What follows is a table of minimum direct gaps for 20 crystals of space group P3m1, computed with TASK in GPAW. Before these runs, all structures were relaxed with PBEsol. Mean atomic mass in the table comes from the formula, not from the calculations.

\begin{tabular}{lrr}
\hline
crystal & mean atomic mass (u) & minimum direct gap (eV) \\
\hline
Ga2SbAs & 84.03 & 0.216 \\
GePb2Se3 & 120.66 & 0.643 \\
HgCdTe2 & 142.05 & 0.707 \\
CdHgTeS & 118.16 & 0.725 \\
SiGe3 & 61.49 & 0.780 \\
AlGa5Sb6 & 92.18 & 0.894 \\
HgZnTe2 & 130.29 & 1.007 \\
CdHgS2 & 94.28 & 1.379 \\
Cd3HgS4 & 83.26 & 1.551 \\
AlGa5As6 & 68.76 & 1.666 \\
BaAlGeH & 59.49 & 1.848 \\
Zn2TeSe & 84.33 & 1.878 \\
Al7InN8 & 25.98 & 2.304 \\
AlGa5P6 & 46.79 & 2.442 \\
GaAlP2 & 39.66 & 2.722 \\
Zn2Cd2SeS3 & 66.34 & 2.732 \\
MgZn2Te3 & 89.64 & 2.781 \\
MgZn2Se3 & 65.33 & 3.177 \\
AlGa5N6 & 38.30 & 3.416 \\
GaAlN2 & 31.18 & 4.239 \\
\hline
\end{tabular}

There is a tendency for mean atomic mass and minimum direct gap to move in opposite directions: where the mean atomic mass is higher, the minimum direct gap is usually smaller. Compare MgZn2Te3 with SiGe3: MgZn2Te3 has the higher mean atomic mass, 89.64 u against 61.49 u, while its minimum direct gap of 2.781 eV is larger than the 0.780 eV of SiGe3. For the 3 entries that contain nitrogen, the mean minimum direct gap comes to 3.320 eV. The remaining crystals average 1.597 eV.